The minimum optical phonon frequency, volume per atom and maximum zone-centre phonon frequency without LO shift of 6 crystals of space group P3m1 follow, all computed in VASP with rSCAN.

\begin{tabular}{lrrr}
\hline
crystal & min. optical phonon at Γ (cm⁻¹) & volume per atom (Å³) & max. phonon at Γ, no LO shift (cm⁻¹) \\
\hline
HfSiC2 & 173 & 13.04 & 800.18 \\
Si3Ge & 94 & 20.72 & 496.31 \\
SiGe3 & 67 & 22.16 & 400.65 \\
GaInP2 & 95 & 22.91 & 360.90 \\
Si3Sn & 76 & 23.52 & 466.56 \\
Ge3Pb & 35 & 27.36 & 253.49 \\
\hline
\end{tabular}

The largest volume per atom belongs to Ge3Pb (27.36 Å³), the smallest to HfSiC2 (13.04 Å³). Crystals with a larger volume per atom tend to have a lower maximum zone-centre phonon frequency without LO shift. Not every pair follows the rule. The volume per atom of Si3Sn is larger than that of SiGe3, 23.52 Å³ against 22.16 Å³, yet its maximum zone-centre phonon frequency without LO shift, 466.56 cm⁻¹, is higher than that of SiGe3, 400.65 cm⁻¹.